**Calculation of densities of states near the Fermi level for crystals that contain lithium**

The densities of states near the Fermi level of 7 crystals that contain lithium were obtained from WC calculations performed with GPAW 26.7.0 and are collected in the table. Structural relaxation had been performed with PBE before the calculations reported here. The mean atomic mass was determined from the formula of each crystal, not from the calculations.

| crystal | structure | mean atomic mass (u) | DOS within 0.2 eV of the Fermi level (states/eV per atom) |
|---|---|---|---|
| LiAg | CsCl type | 57.4 | 0.29 |
| Li3Mg5 | P3m1 | 17.8 | 0.42 |
| LiPd | CsCl type | 56.7 | 0.34 |
| LiAg2 | cubic Laves | 74.2 | 0.32 |
| LiNi | CsCl type | 32.8 | 0.87 |
| Li3Cu5 | P3m1 | 42.3 | 0.33 |
| Li3Ag5 | P3m1 | 70.0 | 0.33 |

Crystals with a higher mean atomic mass tend to have a lower density of states near the Fermi level. Not every pair fits. For LiPd the mean atomic mass is 56.7 u and the density of states near the Fermi level is 0.34 states/eV per atom. For Li3Cu5 they are 42.3 u and 0.33 states/eV per atom. The density of states near the Fermi level of LiPd is higher, although its mean atomic mass is higher. The extremes of the density of states near the Fermi level are given by LiNi with 0.87 states/eV per atom at the upper end and by LiAg with 0.29 states/eV per atom at the lower end. Averaged over the 3 crystals that contain silver, the density of states near the Fermi level is 0.31 states/eV per atom. For the remaining crystals, the average is 0.49 states/eV per atom.